### Calculated volume per atom, lattice parameter b and band gap of crystals of space group I2_12_12_1

Below are the volume per atom, lattice parameter b and band gap of 9 crystals of space group I2_12_12_1. All values come from PBE calculations run in GPAW.

| crystal | volume per atom (Å³) | b (Å) | band gap (eV) |
|---|---|---|---|
| SiTeS | 29.42 | 6.4292 | 1.163 |
| ZnCdTeSe | 29.34 | 6.1524 | 0.718 |
| GaAuAsCl | 28.09 | 6.6576 | 0.232 |
| GaAgAsCl | 26.46 | 6.5073 | 0.396 |
| InCuTeS | 26.24 | 5.9505 | 0.000 |
| SiSeS | 25.27 | 5.9255 | 2.490 |
| AlInAsP | 24.74 | 5.8372 | 1.095 |
| GaCuAsCl | 23.39 | 5.9967 | 0.221 |
| LiGaSeS | 22.41 | 5.8472 | 2.411 |

Where the volume per atom is larger, the lattice parameter b is usually larger too. The trend does not hold for SiTeS and GaAuAsCl. Although SiTeS has the larger volume per atom (29.42 Å³ against 28.09 Å³), its lattice parameter b is smaller: 6.4292 Å against 6.6576 Å. Whether each of these crystals can actually be made is not shown by such calculations. Some of them exist only on paper.